Ionisation energy, mean nearest-neighbour distance, minimum direct gap and electron affinity of films with (110) faces

Each row of the table belongs to one of 11 films with (110) faces and gives ionisation energy, mean nearest-neighbour distance, minimum direct gap and electron affinity, calculated with r2SCAN in the unnamed code.

| crystal | crystal structure | film | ionisation energy (eV) | mean nearest-neighbour distance (Å) | minimum direct gap (eV) | electron affinity (eV) |
|---|---|---|---|---|---|---|
| Bi2SeO6(110) | Ccce | 10.7 Å | 6.9 | 1.887 | 3.210 | 3.6 |
| InAgSe2(110) | I-42d | 8.6 Å | 5.9 | 2.565 | 1.444 | 4.5 |
| CuCl(110) | zinc blende | 5.6 Å | 5.5 | 2.251 | 1.987 | 3.7 |
| Ti3Pb2O8(110) | C2/m | 16.0 Å | 5.4 | 1.958 | 2.504 | 3.1 |
| Li2S(110) | antifluorite | 4.0 Å | 5.4 | 2.369 | 3.983 | 1.5 |
| GaAlAs2(110) | I-42d | 18.0 Å | 5.4 | 2.443 | 1.693 | 4.1 |
| Ba2Sn3O8(110) | C2/m | 17.1 Å | 5.1 | 2.126 | 2.654 | 2.5 |
| MgZnO2(110) | P4/mmm | 17.0 Å | 4.6 | 2.112 | 3.457 | 2.6 |
| HfTiNi2Sn2(110) | Pmn2_1 | 3.8 Å | 4.3 | 2.391 | 0.281 | 4.1 |
| Mg2Ge(110) | antifluorite | 13.5 Å | 4.0 | 2.723 | 0.767 | 3.3 |
| K2O(110) | antifluorite | 6.7 Å | 2.6 | 2.676 | 1.420 | 1.3 |

Of the crystals in the table, Li2S(110) has the largest minimum direct gap, 3.983 eV, and HfTiNi2Sn2(110) the smallest minimum direct gap, 0.281 eV. A tendency is clear: where the mean nearest-neighbour distance is larger, the minimum direct gap is mostly smaller. Compare Li2S(110) with Ti3Pb2O8(110): Li2S(110) has the larger mean nearest-neighbour distance, 2.369 Å against 1.958 Å, and still its minimum direct gap (3.983 eV) is larger than that of Ti3Pb2O8(110) (2.504 eV). Li2S(110) and HfTiNi2Sn2(110) have nearly the same mean nearest-neighbour distance, 2.369 Å and 2.391 Å, yet clearly different values of minimum direct gap: 3.983 eV and 0.281 eV.